The table lists volume per atom, longitudinal speed of sound and transverse speed of sound for 14 crystals that contain tantalum, calculated with PET-OMat-S in UPET 0.3.1.

| crystal | structure | volume per atom (Å³) | longitudinal speed of sound (km/s) | transverse speed of sound (km/s) |
|---|---|---|---|---|
| TaW2N3 | R32 | 10.59 | 6.059 | 3.3 |
| Ta2VN3 | P-6 | 10.84 | 6.425 | 3.6 |
| Hf2TaW2C5 | C2/m | 11.40 | 6.042 | 3.5 |
| TaVC2 | P3m1 | 12.59 | 5.718 | 2.6 |
| Ta4Nb2CN2 | C2 | 13.75 | 5.603 | 2.9 |
| Ta4Se3SN4 | I4mm | 13.85 | 5.117 | 2.6 |
| TaIrRuGe | P4mm | 15.09 | 4.726 | 2.3 |
| HfTaRu4Si4 | P4/mmm | 15.27 | 5.538 | 2.6 |
| Zr2TiTaSi8 | C222 | 15.56 | 6.910 | 4.2 |
| TaP | WC type | 15.94 | 5.739 | 3.4 |
| Ta8Ni3Pt | Ibam | 16.17 | 4.522 | 2.3 |
| Ta4NiPt | I422 | 16.73 | 4.573 | 2.3 |
| TaInPt | half-Heusler | 20.49 | 4.170 | 2.1 |
| ScTaIn2 | Cmmm | 20.83 | 4.160 | 2.2 |

The largest volume per atom in the table belongs to ScTaIn2 (20.83 Å³), the smallest to TaW2N3 (10.59 Å³). On the whole, longitudinal speed of sound decreases as volume per atom increases. Entries with a larger volume per atom mostly show a lower longitudinal speed of sound.

The tendency does not hold for Zr2TiTaSi8 compared with TaVC2. Although the volume per atom of Zr2TiTaSi8 is larger (15.56 Å³ against 12.59 Å³), its longitudinal speed of sound, 6.910 km/s, is higher than the 5.718 km/s of TaVC2. TaP and Ta4Se3SN4 also run counter to the tendency. Of the two, TaP has the larger volume per atom (15.94 Å³ versus 13.85 Å³), while its longitudinal speed of sound is higher (5.739 km/s versus 5.117 km/s). The volume per atom is almost equal for TaP (15.94 Å³) and Ta8Ni3Pt (16.17 Å³). The longitudinal speed of sound, however, differs clearly: 5.739 km/s against 4.522 km/s. Splitting the table into the 4 crystals that contain nitrogen and the remainder gives mean volumes per atom of 12.26 Å³ and 16.01 Å³, respectively.